We calculate the minimum direct gaps of 14 crystals that contain oxygen with PBE, using FLEUR, and collect the values in the table below. The mean atomic mass is given by the formula and is not a calculated result.

```
crystal     structure  mean atomic mass (u)  minimum direct gap (eV)
MgO             Pm-3n                  20.2                      2.9
NaLiNb2O6        Cmmm                  31.2                      2.1
SrCaTi2O6      P4/mmm                  31.9                      2.1
Ca2GaSbO6      P4/mmm                  36.8                      1.7
MgZn6O7          Imm2                  37.8                      0.9
Sr3HfTi2O9     P4/mmm                  45.4                      2.0
ScIn3O6            R3                  48.5                      2.1
ZrHfGe2O6      P4/mmm                  51.1                      1.4
Cd2GeSnO6          R3                  51.2                      0.6
Ba2CaTeO6        I4/m                  53.8                      3.1
ZrHf3O8        P4/mmm                  62.9                      3.5
La2O3            Ia-3                  65.2                      3.7
La2O3          P6/mmm                  65.2                      2.1
Sr4Bi2O        I4/mmm                 112.1                      1.0
```

La2O3 (Ia-3) has the largest minimum direct gap in the table, 3.7 eV, and Cd2GeSnO6 has the smallest, 0.6 eV. The table shows no clear relation between the mean atomic mass and the minimum direct gap.